## Distance to the site's neighbours and change in volume per atom in a set of point defects in crystals that contain arsenic

Below are the distance to the site's neighbours and change in volume per atom of 11 point defects in crystals that contain arsenic. All values were calculated with MACE-MPA-0 in MACE.

```
crystal      crystal structure                                             defect  mean distance to neighbours (Å)  change in volume (%)
Al2In3As2P3                R3m                                             25% Te                            2.867                   0.7
Al2AsP                      Cm  25% Te, −3.6% biaxial strain in the (11-20) plane                            2.623                   1.5
AlAs                  wurtzite                                           5.56% Pb                            2.723                   1.3
PtAs2                     Pa-3                          S-doped, cell of 24 atoms                            2.475                  -0.5
In4AsP3                  I-42m                         Te-doped, cell of 32 atoms                            2.871                   1.7
GaInAs2                    R3m                          C-doped, cell of 28 atoms                            2.185                  -4.1
Al3Ga2InAs6                 Cm                         Sn-doped, cell of 24 atoms                            2.656                   1.3
Al5InAs6                 P-3m1                         Ge-doped, cell of 36 atoms                            2.695                   0.3
Ga2AsP                      Cm                                              25% S                            2.486                   0.3
ZnAlAsSe                   R3m                         Br-doped, cell of 28 atoms                            2.745                   1.1
Ga2In3As2P3                R3m                                           11.1% Si                            2.563                   0.4
```

The change in volume per atom of Te-doped In4AsP3, 1.7 %, is the largest value in the table, and that of C-doped GaInAs2, -4.1 %, is the smallest. As a tendency, the change in volume per atom increases with the distance to the site's neighbours, so crystals with a larger distance to the site's neighbours mostly show a larger change in volume per atom. Al2In3As2P3 with 25% Te and Al2AsP with 25% Te break the pattern. The distance to the site's neighbours is 2.867 Å for Al2In3As2P3 with 25% Te and 2.623 Å for Al2AsP with 25% Te, yet the change in volume per atom of Al2In3As2P3 with 25% Te, 0.7 %, is smaller than the 1.5 % of Al2AsP with 25% Te. On average, the change in volume per atom is 1.0 % for the 6 crystals that contain aluminium and -0.4 % for the rest.